# Results for crystals of four elements: density of states near the Fermi level and mean nearest-neighbour distance

This table collects calculated density of states near the Fermi level and mean nearest-neighbour distance for 15 crystals of four elements. The calculations used LDA and were carried out in VASP 6.6.1. The mean atomic mass is not a calculated result but follows directly from the formula.

\begin{tabular}{lrrrr}
\hline
crystal & structure & mean atomic mass (u) & DOS within 0.2 eV of the Fermi level (states/eV per atom) & mean nearest-neighbour distance (Å) \\
\hline
BaVZnO4 & I4mm & 45.38 & 0.40 & 2.003 \\
InAuSeS & P3m1 & 105.71 & 0.16 & 2.475 \\
NiPdSiGe & Pm & 66.46 & 0.26 & 2.338 \\
TaWSe2S2 & P-6m2 & 97.81 & 0.47 & 2.483 \\
TiIrWMo & F-43m & 129.97 & 0.74 & 2.675 \\
AlSiGeO6 & P2 & 24.85 & 0.75 & 1.655 \\
Ti3Ir3Si2Ge & P-62m & 94.34 & 0.70 & 2.477 \\
LiBe2SiGe & P4/nmm & 25.14 & 0.20 & 2.343 \\
ZrTiTa2Si4 & Pmm2 & 76.67 & 0.49 & 2.598 \\
WTeSe3O3 & Cmm2 & 74.54 & 0.60 & 2.106 \\
TaMnAlNi & F-43m & 80.39 & 0.75 & 2.543 \\
Ba2CuHgO4 & P4/mmm & 75.35 & 0.10 & 2.123 \\
ZrNbSiGe & Pmm2 & 71.21 & 0.49 & 2.635 \\
TiNb2CoCu6 & P4mm & 67.39 & 0.76 & 2.457 \\
Cu2PBrN2 & P-6m2 & 44.33 & 0.26 & 2.116 \\
\hline
\end{tabular}

As a rule, the mean nearest-neighbour distance rises as the mean atomic mass rises, although individual crystals deviate. Compare InAuSeS and ZrNbSiGe: the mean atomic mass is 105.71 u for InAuSeS and 71.21 u for ZrNbSiGe, so InAuSeS has the higher mean atomic mass. Its mean nearest-neighbour distance is nevertheless smaller, at 2.475 Å against 2.635 Å.